Computed formation energy and band gap of crystals of space group P4_2/mnm

The following formation energy and band gap values were obtained from Quantum ESPRESSO calculations with PBEsol. The set comprised 12 crystals of space group P4_2/mnm. The mean atomic mass column was taken from the formula, not from the calculations.

| crystal | formation energy (eV/atom) | band gap (eV) | mean atomic mass (u) |
|---|---|---|---|
| NbO2 | -2.62 | 0.000 | 41.6 |
| Li2AgF6 | -1.81 | 0.000 | 26.2 |
| V2MoSe6 | -0.48 | 0.000 | 74.6 |
| V2MoS6 | -0.77 | 0.000 | 43.4 |
| ZrNi4As2 | -0.58 | 0.000 | 68.0 |
| Li2MoF6 | -2.69 | 0.000 | 24.9 |
| Ta2PdO6 | -2.22 | 0.000 | 62.7 |
| Ga3Fe | -0.27 | 0.367 | 66.3 |
| ZnO | -1.44 | 0.721 | 40.7 |
| CaTa2O6 | -3.03 | 2.697 | 55.3 |
| Li2TiF6 | -3.32 | 4.679 | 19.5 |
| Be3B2O6 | -2.44 | 7.461 | 13.2 |

The formation energy ranged from -3.32 eV/atom for Li2TiF6 to -0.27 eV/atom for Ga3Fe. A higher formation energy mostly went together with a higher mean atomic mass. Against the tendency, Li2AgF6 shows a higher formation energy than CaTa2O6 (-1.81 eV/atom vs. -3.03 eV/atom), while its mean atomic mass is lower (26.2 u vs. 55.3 u). The mean formation energy was -2.61 eV/atom among the 3 crystals that contain fluorine and -1.54 eV/atom among the rest.